## Calculated mean nearest-neighbour distance, electron affinity and effective electron mass across sheets that contain lead

Calculations with r2SCAN in the unnamed plane-wave code supply the mean nearest-neighbour distance, electron affinity and effective electron mass of the 7 sheets that contain lead gathered in the following table.

```
crystal        mean nearest-neighbour distance (Å)  electron affinity (eV)  electron mass (mₑ)
PbSO3                                        1.689                    1.70                1.13
PbSeO3                                       1.820                    1.86                1.01
Pb3Bi2Sb4Te12                                3.091                    4.26                0.11
Pb3BiSb5Te12                                 3.092                    4.26                0.11
PbSb2Te4                                     3.095                    4.26                0.11
Pb3Bi5SbTe12                                 3.115                    4.28                0.11
PbBi2Te4                                     3.142                    4.32                0.11
```

The mean nearest-neighbour distance ranges from 1.689 Å for PbSO3 to 3.142 Å for PbBi2Te4. Crystals with a larger electron affinity mostly have a larger mean nearest-neighbour distance as well.